Calculated maximum shift of a host atom and outward shift of the neighbours are given here for 9 point defects in crystals that contain indium. The method is PET-OMat-S, and the program is UPET.

| crystal | crystal structure | defect | max. shift of a host atom (Å) | mean outward shift of neighbours (Å) |
|---|---|---|---|---|
| In4SbAs3 | P-43m | Sb vacancy, cell of 31 atoms | 0.27 | −0.27 |
| AlInHgSe2S2 | C2 | Hg vacancy, cell of 34 atoms | 0.41 | −0.26 |
| In3AsP2 | Imm2 | As vacancy, cell of 29 atoms | 0.45 | −0.16 |
| Al2Ga3InAs4P2 | P1 | P-on-As antisite (site 4 of 8), cell of 24 atoms | 0.08 | −0.07 |
| AlGa6InN8 | P-42m | N vacancy (next to 1 Al and 3 Ga), cell of 31 atoms | 0.04 | −0.01 |
| Ga3InS6 | R3 | In-on-Ga antisite (site 3 of 3), cell of 30 atoms | 0.13 | 0.11 |
| ScAl2InN4 | P3m1 | Sc-on-Al antisite (site 2 of 2), cell of 32 atoms | 0.13 | 0.12 |
| InCuO2 | R-3m | In-on-Cu antisite, cell of 28 atoms | 0.17 | 0.15 |
| In4AgSbSe8 | R3m | Se vacancy (next to 1 Ag and 3 In), cell of 27 atoms | 0.72 | 0.41 |

In this table the maximum shift of a host atom and the outward shift of the neighbours show no clear relation. Split the table by whether the crystals contain gallium. The 3 that do have a mean maximum shift of a host atom of 0.08 Å. The others have a mean of 0.36 Å.